**Table of calculated exciton binding energy and refractive index at 589 nm with excitons for crystals of three elements**

The table below lists the exciton binding energy and refractive index at 589 nm with excitons of 14 crystals of three elements, calculated with G0W0+BSE in VASP. The crystal structures used in these calculations had previously been relaxed with r2SCAN. The mean atomic mass requires no calculation of the crystal, as it is fixed by the chemical formula.

| crystal | structure | binding energy of the lowest direct exciton (eV) | refractive index at 589 nm, with excitons | mean atomic mass (u) |
|---|---|---|---|---|
| BaTiF6 | R-3m | 3.02 | 1.610 | 37.4 |
| RbReO4 | I4_1/a | 3.19 | 1.663 | 55.9 |
| PNO | Cc | 1.69 | 1.773 | 20.3 |
| Rb2PtCl6 | Fm-3m | 2.16 | 1.841 | 64.3 |
| CaMoO4 | I4_1/a | 1.61 | 1.975 | 33.3 |
| MgTa2O6 | C2/m | 1.47 | 1.988 | 53.6 |
| CaWO4 | I4_1/a | 1.39 | 2.030 | 48.0 |
| MgV2O6 | C2/m | 1.96 | 2.067 | 24.7 |
| Ca2SeS | P-4m2 | 0.47 | 2.119 | 47.8 |
| SrZrO3 | I4/mcm | 0.56 | 2.153 | 45.4 |
| SbNO | Cc | 0.73 | 2.233 | 50.6 |
| ZnMoO4 | I4_1/a | 0.58 | 2.280 | 37.6 |
| Ta3NbO10 | P1 | 0.47 | 2.472 | 56.8 |
| Zr2CN4 | P-3m1 | 0.29 | 2.713 | 35.8 |

There is a general tendency for the refractive index at 589 nm with excitons to be lower in crystals with a larger exciton binding energy. The tendency does not hold for ZnMoO4 and Ca2SeS: with 0.58 eV the exciton binding energy of ZnMoO4 is larger than the 0.47 eV of Ca2SeS, while the refractive index at 589 nm with excitons of ZnMoO4, 2.280, is higher than that of Ca2SeS, 2.119.